Crystals that contain germanium: band gaps

For 10 crystals that contain germanium, the band gaps were calculated with AM05, using SIESTA. The values are given in the table below. The crystal structures had been relaxed with PBEsol before these calculations. The mean atomic mass in the table is not a result of the calculations but follows from the formula.

```
crystal     structure  band gap (eV)  mean atomic mass (u)
GeSnO4        P-42_1m           0.73                  42.6
Pd4Si3Ge           Pm           0.00                  72.8
Si3Ge3N8          P-6           3.22                  29.6
GeBi2Te3Se       Imm2           0.00                 136.1
Co4Si3Ge         Amm2           0.00                  49.1
LaRu2Ge2       I4/mmm           0.00                  97.3
Si3Ge              Cm           0.48                  39.2
Cu2GeS3            Cc           0.31                  49.3
WMoSi3Ge         Amm2           0.00                  72.8
Ge2TeSe          R-3m           0.17                  88.0
```

For most entries, a larger band gap is accompanied by a lower mean atomic mass. An exception is found in Ge2TeSe and Co4Si3Ge: Ge2TeSe has the larger band gap of the two (0.17 eV against 0.00 eV), yet its mean atomic mass is higher than that of Co4Si3Ge (88.0 u against 49.1 u).